This table lists 20 crystals of three elements. For each one it gives the longitudinal speed of sound and elastic constant C11. All values were calculated with PET-MAD-S 1.6 in UPET 0.3.1.

```
crystal   structure  longitudinal speed of sound (km/s)  C11 (GPa)
In2AsN        P-4m2                                 4.6      147.0
InB3N4        P-43m                                 9.4      466.4
Zr2TiZn      P4/mmm                                 4.5      125.5
LaAl3Pt        I4mm                                 4.4      131.5
Al2SbAs        P3m1                                 5.1      102.1
Al6AsP5        P3m1                                 7.3      148.2
ScZrN2         R-3m                                 8.5      416.1
NbRuGe        P-6m2                                 5.3      315.4
HfRhSi        P-62m                                 5.3      325.5
In2TeS2      I4_1md                                 2.8       39.0
Hg5TeS4       I-4m2                                 3.0       75.9
Hf2TaC3      I4/mmm                                 5.8      442.1
Ga2TeSe2     I4_1md                                 3.2       59.3
Hf2SiN4       I-42d                                 6.2      314.6
TiNbSi2        R-3m                                 6.4      207.0
ZrHfN2     P6_3/mmc                                 6.4      418.8
RuWN         P4/nmm                                 5.9      642.6
AlCu2Ru       P-3m1                                 5.4      247.5
K2PtF4       P4/mmm                                 3.0       46.5
InAgCl2        R-3m                                 2.9       35.7
```

The elastic constant C11 runs from 35.7 GPa for InAgCl2 up to 642.6 GPa for RuWN. Now compare the longitudinal speed of sound with the elastic constant C11. A higher longitudinal speed of sound mostly comes with a higher elastic constant C11.

Here's an exception. The longitudinal speed of sound of Al6AsP5, 7.3 km/s, is higher than the 5.3 km/s of HfRhSi. Even so, the elastic constant C11 of Al6AsP5 is lower: 148.2 GPa, where HfRhSi has 325.5 GPa. There are 6 crystals here that contain nitrogen. On average their elastic constant C11 is 400.9 GPa, against 164.4 GPa for the remaining ones.